Crystals of three elements: formation energy and minimum direct gap

Below you'll find formation energy and minimum direct gap for 20 crystals of three elements. These are calculated values. I used GPAW with PBEsol. The mean atomic mass column comes straight from the formula, not from the calculations.

```
crystal   structure  formation energy (eV/atom)  mean atomic mass (u)  minimum direct gap (eV)
Si5Ge6Sn       Pmm2                       0.048                    58                      0.2
InAgS2        I-42d                      -0.442                    72                      0.3
In4AsP3       P-43m                      -0.215                    78                      0.3
WMoO6        P42_12                      -2.072                    47                      0.4
Ga2TeSe2         P1                      -0.462                    85                      1.1
Y2Al3N5        Immm                      -1.235                    33                      1.3
CaZnSe2        P3m1                      -1.091                    66                      1.3
Cd3PbS4        Amm2                      -0.514                    84                      1.5
BiSeCl         Pnma                      -0.668                   108                      1.6
ZrZnBr6         R-3                      -1.283                    80                      2.1
Al2GeO4      spinel                      -2.308                    27                      2.3
YNbO4       P-42_1m                      -3.165                    41                      2.7
Ti2SnO6        C222                      -2.426                    34                      3.5
HfGeO4         P321                      -2.345                    53                      3.7
Hf3SnO8        P3m1                      -2.695                    65                      3.9
Sc2BiF9        Cmmm                      -3.388                    39                      4.5
Cs3MgCl5     I4/mcm                      -2.026                    67                      4.5
BaClF        P4/nmm                      -3.310                    64                      5.2
YAlO3          Pnma                      -3.423                    33                      5.8
BaSrF4       P4/nmm                      -3.888                    50                      6.7
```

Of all these crystals, Si5Ge6Sn has the highest formation energy and BaSrF4 the lowest. The values are 0.048 eV/atom and -3.888 eV/atom. Minimum direct gap and formation energy tend to go opposite ways. Where the minimum direct gap is larger, the formation energy is usually lower. BiSeCl and WMoO6 go against this. BiSeCl has the larger minimum direct gap of the two (1.6 eV against 0.4 eV), but its formation energy is higher: -0.668 eV/atom against -2.072 eV/atom.